We calculated density of states near the Fermi level and work function for 9 films with (010) faces. All values come from WC calculations carried out in Quantum ESPRESSO. The calculations start from structures that had previously been relaxed with PBEsol.

| crystal | crystal structure | film | DOS within 0.2 eV of the Fermi level (states/eV per atom) | work function (eV) |
|---|---|---|---|---|
| PdPtGe2(010) | – | 7 Å, Pd at the surface | 0.40 | 4.630 |
| TaNb2Ru4W(010) | – | 12 Å, W at the surface | 0.82 | 4.847 |
| TiSiGe(010) | – | 9 Å, Ge at the surface | 0.86 | 3.843 |
| Co2NF(010) | C2/m | 8.5 Å | 0.86 | 5.471 |
| FeB4(010) | Pnnm | 10.5 Å | 0.26 | 5.838 |
| Ti2PdSi2Ge(010) | – | 9 Å, Pd at the surface | 0.70 | 4.293 |
| MgScGe2(010) | Amm2 | 8.1 Å | 0.56 | 4.051 |
| TaNb3Ru4(010) | – | 12 Å, Nb at the surface | 0.87 | 4.460 |
| ZrTiN2(010) | Pmmn | 8.8 Å | 0.42 | 2.469 |

The density of states near the Fermi level and the work function vary largely independently of one another across the table. Among the 3 crystals that contain titanium, the work function averages 3.535 eV. For the remaining crystals, the average is 4.883 eV. The largest work function in the table belongs to FeB4(010) (5.838 eV), the smallest to ZrTiN2(010) (2.469 eV).